Table of densities of states near the Fermi level for crystals of space group F-43m

The table lists the densities of states near the Fermi level of 8 crystals of space group F-43m, calculated with PBE in VASP 6.6.1. Lattice parameters and atomic positions were fixed at the values from a PBEsol relaxation. The listed mean atomic mass derives from composition alone, not from the calculations.

| crystal | DOS within 0.2 eV of the Fermi level (states/eV per atom) | mean atomic mass (u) |
|---|---|---|
| CsLaTiNbO6 | 0.229 | 50.9 |
| RbLaTiNbO6 | 0.220 | 46.1 |
| CaZrPt4 | 0.550 | 151.9 |
| NaLaTiNbO6 | 0.213 | 39.9 |
| MnNiRhSn | 0.735 | 83.8 |
| KLaTiNbO6 | 0.215 | 41.5 |
| LiLaTiNbO6 | 0.211 | 38.3 |
| BaSrHfNbO6 | 0.220 | 59.2 |

MnNiRhSn has the highest density of states near the Fermi level (0.735 states/eV per atom) and LiLaTiNbO6 the lowest density of states near the Fermi level (0.211 states/eV per atom). In most cases, the higher the density of states near the Fermi level, the higher the mean atomic mass. CsLaTiNbO6 runs against this trend: its density of states near the Fermi level is higher than that of BaSrHfNbO6 (0.229 states/eV per atom against 0.220 states/eV per atom), yet its mean atomic mass is lower (50.9 u against 59.2 u). Replacing one element by the next member down its group raises the density of states near the Fermi level each time (LiLaTiNbO6 0.211 states/eV per atom, NaLaTiNbO6 0.213 states/eV per atom, KLaTiNbO6 0.215 states/eV per atom, RbLaTiNbO6 0.220 states/eV per atom, CsLaTiNbO6 0.229 states/eV per atom). The 5 crystals that contain lanthanum have a mean density of states near the Fermi level of 0.218 states/eV per atom, the others one of 0.502 states/eV per atom.